The volume per atom and net spin moment per atom of 10 crystals of two elements were determined by PBEsol calculations in VASP 6.6.1 and are presented below. The mean atomic mass listed in the table is derived from the composition rather than from the calculations.

```
crystal	volume per atom (Å³)	net moment per atom (μB)	mean atomic mass (u)
Co7Ir (P-6m2)	11.04	1.41	76
Ni2Pt (Immm)	12.08	0.56	104
Co5N8 (F-43m)	9.40	0.08	31
EuSi2 (P4_132)	21.14	2.32	69
CoRu (P2/m)	11.76	0.22	80
NiF3 (R-3)	10.60	0.25	29
ErS2 (P4/nmm)	18.57	0.92	77
FeNi (P4/nmm)	10.72	1.46	57
CrRh3 (Cu3Au type)	13.06	0.29	90
FeCo5 (Cm)	10.47	1.69	58
```

The largest volume per atom in the table, 21.14 Å³, belongs to EuSi2, and the smallest, 9.40 Å³, to Co5N8. In general, the mean atomic mass is higher where the volume per atom is larger, although the relation is not strict. A counterexample is given by EuSi2 and Ni2Pt. With a volume per atom of 21.14 Å³, EuSi2 exceeds Ni2Pt (12.08 Å³) in this respect, but its mean atomic mass, 69 u, is lower than the 104 u found for Ni2Pt. The mean volume per atom is 10.67 Å³ for the 4 crystals that contain cobalt and 14.36 Å³ for all others.